Volume per atom and net spin moment per atom of crystals that contain nickel

We used VASP with PBEsol to calculate the volume per atom and net spin moment per atom of 10 crystals that contain nickel, and the table summarizes what came out. The mean atomic mass is not a result of the calculations but follows directly from the formula.

\begin{tabular}{lrrrr}
\hline
crystal & structure & mean atomic mass (u) & volume per atom (Å³) & net moment per atom (μB) \\
\hline
In3Co3Ni2Pd4 & P3m1 & 88.69 & 14.174 & 0.412 \\
NiAg & P3m1 & 83.28 & 13.662 & 0.257 \\
Hf2CoNi3Si4 & P-4m2 & 70.43 & 13.156 & 0.028 \\
FeNiPdPt & Pmmm & 104.01 & 13.045 & 1.159 \\
NiPd & Imma & 82.56 & 12.670 & 0.545 \\
CoNi2 & fluorite & 58.77 & 12.328 & 1.053 \\
CoNiRu2 & Pmm2 & 79.94 & 11.970 & 0.434 \\
Ni5Pt & P-3m1 & 81.42 & 11.448 & 0.563 \\
Co3Ni3Pt & R3m & 78.28 & 11.300 & 1.014 \\
Co4NiRh & P3m1 & 66.22 & 11.081 & 1.282 \\
\hline
\end{tabular}

There is a general tendency for the volume per atom to be smaller where the net spin moment per atom is larger. FeNiPdPt and CoNiRu2 go against this tendency: with a net spin moment per atom of 1.159 μB, FeNiPdPt exceeds CoNiRu2 (0.434 μB) in this respect, yet its volume per atom, 13.045 Å³, is larger than that of CoNiRu2, 11.970 Å³. The largest net spin moment per atom in the table belongs to Co4NiRh, at 1.282 μB, while Hf2CoNi3Si4 has the smallest, at 0.028 μB.